We calculate the Fermi velocity and density of states near the Fermi level of 15 crystals that contain ruthenium with AM05, using Elk, and collect the values in the table below. A relaxation with PBEsol precedes these calculations and supplies the crystal structures. We take the mean atomic mass from the formula, not from the calculations.

| crystal | structure | mean atomic mass (u) | mean Fermi velocity (×10⁵ m/s) | DOS within 0.2 eV of the Fermi level (states/eV per atom) |
|---|---|---|---|---|
| NbRu | CsCl type | 96.99 | 3.308 | 1.525 |
| NiPdPtRu | Pmmm | 115.32 | 2.859 | 1.498 |
| TaRu | CsCl type | 141.01 | 3.344 | 1.470 |
| AlRu2W | Heusler | 103.24 | 2.438 | 1.135 |
| AlRu2Mo | Heusler | 81.27 | 2.338 | 1.117 |
| TaRu2W | Pmmm | 141.73 | 4.264 | 1.054 |
| AlNiCuRu | P4mm | 62.57 | 2.904 | 0.983 |
| ScRu | CsCl type | 73.01 | 5.254 | 0.910 |
| GaRu | CsCl type | 85.40 | 4.836 | 0.884 |
| RuSi2 | fluorite | 52.41 | 5.654 | 0.735 |
| Hf2NiRu | P4/mmm | 129.19 | 4.111 | 0.694 |
| NiRuGe2 | P4/mmm | 76.26 | 4.270 | 0.501 |
| Al2NiRu | P4/mmm | 53.43 | 5.260 | 0.357 |
| ZrRu | CsCl type | 96.15 | 6.971 | 0.304 |
| HfRu | CsCl type | 139.78 | 7.369 | 0.225 |

The Fermi velocity ranges from 2.338 ×10⁵ m/s for AlRu2Mo to 7.369 ×10⁵ m/s for HfRu. A higher Fermi velocity tends to go with a lower density of states near the Fermi level in this table. NbRu departs from this tendency: its Fermi velocity is higher than that of AlRu2Mo (3.308 ×10⁵ m/s against 2.338 ×10⁵ m/s), yet its density of states near the Fermi level is higher (1.525 states/eV per atom against 1.117 states/eV per atom). Likewise, ScRu reaches a higher Fermi velocity than Hf2NiRu, 5.254 ×10⁵ m/s compared with 4.111 ×10⁵ m/s, while its density of states near the Fermi level is higher, with 0.910 states/eV per atom for ScRu and 0.694 states/eV per atom for Hf2NiRu. ScRu and Al2NiRu have nearly the same Fermi velocity (5.254 ×10⁵ m/s and 5.260 ×10⁵ m/s) but clearly different values of the density of states near the Fermi level (0.910 states/eV per atom and 0.357 states/eV per atom). The 4 crystals that contain aluminium have a mean Fermi velocity of 3.235 ×10⁵ m/s, the others a mean of 4.749 ×10⁵ m/s.